**Density of states near the Fermi level, mean nearest-neighbour distance and formation energy, computed for crystals that contain germanium**

Below you'll find the density of states near the Fermi level, mean nearest-neighbour distance and formation energy of 12 crystals that contain germanium. Everything was calculated in Quantum ESPRESSO 7.5 at the WC level.

```
crystal	DOS within 0.2 eV of the Fermi level (states/eV per atom)	mean nearest-neighbour distance (Å)	formation energy (eV/atom)
Hf2GeSn (R3m)	0.5	2.7543	-0.005
NbGe3 (I4/mmm)	0.8	2.7265	0.069
SiGe (NiAs type)	0.4	2.6116	0.286
WMoSi3Ge (Amm2)	0.1	2.6072	-0.374
VMoSi3Ge (Amm2)	0.4	2.5757	-0.425
PdMoGe (P4/nmm)	0.6	2.5691	-0.128
Ti3AlGe (Pm-3m)	0.9	2.5059	0.247
Si2GeSn (R3m)	0.1	2.4462	0.108
Ta3SiGe4 (P-43m)	0.7	2.4453	0.888
Al3Co4Ge (Pmmm)	0.5	2.4272	-0.472
PdIrGe (P4/nmm)	0.7	2.4149	-0.247
Sc2Ge2B (I4/mmm)	0.6	2.2347	-0.141
```

Between density of states near the Fermi level and mean nearest-neighbour distance there's no clear relation in this table. Hf2GeSn has the largest mean nearest-neighbour distance here, 2.7543 Å. At the other end is Sc2Ge2B, with 2.2347 Å.